### Calculated density of states near the Fermi level and Fermi velocity of crystals with the half-Heusler structure

Using PBEsol in PySCF, density of states near the Fermi level and Fermi velocity were calculated for 10 crystals with the half-Heusler structure, and the table gives the results. The mean atomic mass needs no calculation of the crystal, since the formula fixes it.

| crystal | DOS within 0.2 eV of the Fermi level (states/eV per atom) | mean Fermi velocity (×10⁵ m/s) | mean atomic mass (u) |
|---|---|---|---|
| HoNiSb | 2.30 | 0.45 | 115.1 |
| InAgAu | 0.38 | 11.68 | 139.9 |
| NiIrSi | 0.81 | 3.60 | 93.0 |
| ScCuSn | 0.17 | 3.97 | 75.7 |
| ScAgSn | 0.15 | 3.66 | 90.5 |
| NiPtSi | 0.60 | 6.70 | 94.0 |
| HfCoAs | 1.15 | 1.33 | 104.1 |
| HfCoBi | 1.07 | 1.36 | 148.8 |
| DyNiSb | 3.00 | 0.35 | 114.3 |
| GaAgC | 0.18 | 6.44 | 63.2 |

With 11.68 ×10⁵ m/s, InAgAu has the highest Fermi velocity in the table, while DyNiSb has the lowest, 0.35 ×10⁵ m/s. As a rule, a higher Fermi velocity goes with a lower density of states near the Fermi level in this table. InAgAu runs against this: its Fermi velocity is higher than that of ScAgSn (11.68 ×10⁵ m/s against 3.66 ×10⁵ m/s), yet its density of states near the Fermi level, 0.38 states/eV per atom, is higher than the 0.15 states/eV per atom of ScAgSn. Taking the 3 crystals that contain silver as one group, their mean Fermi velocity is 7.26 ×10⁵ m/s, against 2.54 ×10⁵ m/s for the rest.